I ran MACE-MPA-0 calculations in MACE 0.3.16 for 18 films that contain yttrium. The table gives their surface energy and mean nearest-neighbour distance.

| crystal | crystal structure | film | surface energy (J/m²) | mean nearest-neighbour distance (Å) |
|---|---|---|---|---|
| YAl3Ni(010) | Pnma | 4.0 Å | 1.34 | 2.50 |
| YAgSi(10-10) | P-62m | 6.0 Å | 1.43 | 2.77 |
| LuYO3(11-20) | P3m1 | 3.6 Å | 1.26 | 2.11 |
| YZnAsO(100) | P4/nmm | 5.9 Å | 0.92 | 2.31 |
| LaYS3(11-20) | P3m1 | 4.5 Å | 0.49 | 2.64 |
| Y2HfGeO7(010) | Cm | 13.9 Å | 1.20 | 1.92 |
| YTaSi2(010) | Pmc2_1 | 5.3 Å | 1.51 | 2.58 |
| YCo2Ge2(100) | I4/mmm | 3.9 Å | 1.55 | 2.42 |
| YSc4N5(001) | I4/m | 6.8 Å | 1.23 | 2.21 |
| Y2ScAlO6(11-20) | R-3 | 8.2 Å | 1.04 | 1.98 |
| YCu(110) | CsCl type | 12.3 Å | 0.98 | 2.91 |
| YCuTeO(11-20) | P3m1 | 8.0 Å | -0.02 | 2.29 |
| YAl3N4(11-20) | P3m1 | 4.9 Å | 1.31 | 1.90 |
| Y2ScNbO7(010) | Cm | 4.8 Å | 1.34 | 1.97 |
| YTaO4(010) | P2/c | 5.4 Å | 0.52 | 1.96 |
| YMnAs2(100) | P4/nmm | 7.7 Å | 1.04 | 2.57 |
| YAlSi(100) | Cmcm | 4.0 Å | 1.19 | 2.71 |
| Y2SeC(11-20) | R-3m | 7.4 Å | 1.29 | 2.46 |

Knowing the mean nearest-neighbour distance of a crystal here tells you little about its surface energy. The highest surface energy belongs to YCo2Ge2(100), with 1.55 J/m². The lowest belongs to YCuTeO(11-20), with -0.02 J/m².